Computed density of states near the Fermi level and work function for films that contain arsenic

We collect here the density of states near the Fermi level and work function of 10 films that contain arsenic. PBEsol calculations in the unnamed plane-wave code provide every value.

| crystal | crystal structure | film | DOS within 0.2 eV of the Fermi level (states/eV per atom) | work function (eV) |
|---|---|---|---|---|
| Ce2AsN(11-20) | – | 8 Å, Ce at the surface | 3.0 | 2.785 |
| LaMnAs(100) | – | 8 Å, La at the surface | 0.9 | 2.720 |
| ThCo2As2(100) | P4/nmm | 8.3 Å | 0.7 | 4.059 |
| WSiAs(001) | – | 8 Å, As at the surface | 0.7 | 4.888 |
| La2Al2GaAs(010) | Imm2 | 6.5 Å | 0.6 | 3.255 |
| Ta2AsP(11-20) | – | 10 Å, As at the surface | 0.6 | 4.282 |
| NiAs(010) | Cmc2_1 | 10.8 Å | 0.5 | 4.917 |
| Nb10Bi6As9P5(010) | – | 8 Å, Bi at the surface | 0.5 | 4.244 |
| Ni5As2P8(001) | – | 14 Å, As at the surface | 0.2 | 4.917 |
| Hf3As2S3(10-10) | P-62m | 18.5 Å | 0.1 | 4.342 |

A larger work function usually goes with a lower density of states near the Fermi level, although the trend is not strict. Compare WSiAs(001) with Nb10Bi6As9P5(010): the work function of WSiAs(001), 4.888 eV, exceeds that of Nb10Bi6As9P5(010), 4.244 eV, yet the density of states near the Fermi level of WSiAs(001), 0.7 states/eV per atom, is higher than the 0.5 states/eV per atom of Nb10Bi6As9P5(010). At the top of the range in density of states near the Fermi level stands Ce2AsN(11-20) with 3.0 states/eV per atom. At the bottom stands Hf3As2S3(10-10) with 0.1 states/eV per atom.